Below are 10 point defects in crystals that contain indium with their distance to the site's neighbours and change in volume per atom. All values are calculated, with GFN1-xTB in tblite.

| crystal | crystal structure | defect | mean distance to neighbours (Å) | change in volume (%) |
|---|---|---|---|---|
| AlGa4In3P8 | Pm | Zn-doped, cell of 32 atoms | 2.5022 | 0.71 |
| In4As3P | P-42m | S-doped, +1.6% biaxial strain in the (001) plane, cell of 32 atoms | 2.6194 | 0.54 |
| Al2In2AsP3 | Pm | Te-doped, cell of 32 atoms | 2.7970 | 1.44 |
| In3AsP2 | Pmm2 | S-doped, cell of 24 atoms | 2.6090 | 0.43 |
| Ga2InAs2P | P3m1 | 5.56% Si | 2.3132 | 0.06 |
| In5As2P3 | Cm | 11.1% Sn | 2.7711 | 2.32 |
| InP | wurtzite | 5.56% Sb | 2.7778 | 1.14 |
| Ga2InP3 | Cm | 25% Mg, −3.6% biaxial strain in the (11-20) plane | 2.4043 | -0.50 |
| AlGaIn2P4 | R3m | 6.25% Te | 2.7958 | 2.48 |
| Ga2In3P5 | I-4m2 | 20% Te | 2.7959 | 9.04 |

In most pairs of crystals, the one with the larger change in volume per atom also has the larger distance to the site's neighbours. The tendency does not hold for AlGaIn2P4 with 6.25% Te and Te-doped Al2In2AsP3. The change in volume per atom of AlGaIn2P4 with 6.25% Te is larger (2.48 % against 1.44 %), but its distance to the site's neighbours (2.7958 Å) is smaller than that of Te-doped Al2In2AsP3 (2.7970 Å). Of the crystals listed, Ga2In3P5 with 20% Te has the largest change in volume per atom (9.04 %) and Ga2InP3 with 25% Mg the smallest change in volume per atom (-0.50 %).